# Maximum shift of a host atom and outward shift of the neighbours of fluorine vacancies

Here are 6 fluorine vacancies. For each one the table gives the maximum shift of a host atom and outward shift of the neighbours. These are calculated values, from r2SCAN+rVV10 runs in the unnamed code.

```
crystal	crystal structure	defect	max. shift of a host atom (Å)	mean outward shift of neighbours (Å)
Tl2SiF6	Fm-3m	F vacancy, cell of 35 atoms	0.091	0.09
LaOF	R-3m	F vacancy, cell of 23 atoms	0.021	-0.01
BaAlGeF	P4/nmm	F vacancy, cell of 31 atoms	0.179	0.16
PdF5	C2/c	F vacancy (site 3 of 3), cell of 35 atoms	0.136	0.03
MnF2	P4_2/mnm	F vacancy, cell of 23 atoms	0.209	-0.12
PdAs2F12	P-1	F vacancy (site 1 of 6), cell of 29 atoms	0.659	0.08
```

These crystals show no clear relation between maximum shift of a host atom and outward shift of the neighbours.